In this exercise we work with 10 films with (11-20) faces, whose work function and density of states near the Fermi level were computed at the BLYP level in VASP. Structural relaxation was not part of these runs: it had been done before with PBEsol.

```json
[
  {"crystal": "PdS(11-20)", "crystal structure": "NiAs type", "film": "10.8 Å", "work function (eV)": 4.90, "DOS within 0.2 eV of the Fermi level (states/eV per atom)": 0.523},
  {"crystal": "SnGeSiC(11-20)", "crystal structure": "R3m", "film": "5.6 Å", "work function (eV)": 4.50, "DOS within 0.2 eV of the Fermi level (states/eV per atom)": 0.449},
  {"crystal": "IrRu(11-20)", "crystal structure": "WC type", "film": "5.4 Å", "work function (eV)": 4.45, "DOS within 0.2 eV of the Fermi level (states/eV per atom)": 1.591},
  {"crystal": "GaInTe2(11-20)", "crystal structure": "R-3m", "film": "8.5 Å", "work function (eV)": 4.35, "DOS within 0.2 eV of the Fermi level (states/eV per atom)": 0.386},
  {"crystal": "RuMo(11-20)", "crystal structure": "WC type", "film": "9.6 Å", "work function (eV)": 3.98, "DOS within 0.2 eV of the Fermi level (states/eV per atom)": 1.020},
  {"crystal": "NbN(11-20)", "crystal structure": "WC type", "film": "8.8 Å", "work function (eV)": 3.83, "DOS within 0.2 eV of the Fermi level (states/eV per atom)": 0.556},
  {"crystal": "Ti5Te2Se3(11-20)", "crystal structure": "–", "film": "8 Å, Te at the surface", "work function (eV)": 3.80, "DOS within 0.2 eV of the Fermi level (states/eV per atom)": 0.932},
  {"crystal": "TiSe(11-20)", "crystal structure": "–", "film": "8 Å, Se at the surface", "work function (eV)": 3.53, "DOS within 0.2 eV of the Fermi level (states/eV per atom)": 0.856},
  {"crystal": "SrPdAs(11-20)", "crystal structure": "P6_3/mmc", "film": "8.5 Å", "work function (eV)": 3.47, "DOS within 0.2 eV of the Fermi level (states/eV per atom)": 0.857},
  {"crystal": "ZrWN2(11-20)", "crystal structure": "P-6m2", "film": "5.5 Å", "work function (eV)": 2.99, "DOS within 0.2 eV of the Fermi level (states/eV per atom)": 0.212}
]
```

No clear connection between work function and density of states near the Fermi level can be read from these values. Similar work function does not guarantee similar density of states near the Fermi level, as SnGeSiC(11-20) (4.50 eV, 0.449 states/eV per atom) and IrRu(11-20) (4.45 eV, 1.591 states/eV per atom) show. At the top of the range stands IrRu(11-20), with a density of states near the Fermi level of 1.591 states/eV per atom. At the bottom stands ZrWN2(11-20), with 0.212 states/eV per atom.